**Crystals of space group R-3m that contain cobalt: formation energy, volume per atom and density of states near the Fermi level**

Here are 10 crystals of space group R-3m that contain cobalt. For each one the table gives the formation energy, volume per atom and density of states near the Fermi level. These are calculated values, from PBEsol runs in VASP.

| crystal | formation energy (eV/atom) | volume per atom (Å³) | DOS within 0.2 eV of the Fermi level (states/eV per atom) |
|---|---|---|---|
| CoCu4Pt | 0.551 | 14.4 | 1.1 |
| FeCo2Au4 | 0.263 | 14.7 | 1.1 |
| Al2CoCu3 | 0.213 | 14.3 | 0.8 |
| CoSn | 0.184 | 15.8 | 0.9 |
| FeCo2Pd4 | 0.063 | 13.2 | 1.0 |
| TiNbAl3Co3 | -0.271 | 13.2 | 0.6 |
| Co3Pb2S2 | -0.274 | 16.1 | 0.6 |
| Co3Ge2S2 | -0.374 | 13.2 | 0.6 |
| CoPdSi4 | -0.452 | 14.0 | 0.2 |
| Co3Sn2S2 | -0.457 | 15.0 | 0.5 |

Crystals with a higher density of states near the Fermi level tend to have a higher formation energy as well. The rule is not strict. Compare FeCo2Pd4 and Al2CoCu3. FeCo2Pd4 has the higher density of states near the Fermi level, 1.0 states/eV per atom against 0.8 states/eV per atom. But its formation energy, 0.063 eV/atom, is lower than the 0.213 eV/atom of Al2CoCu3.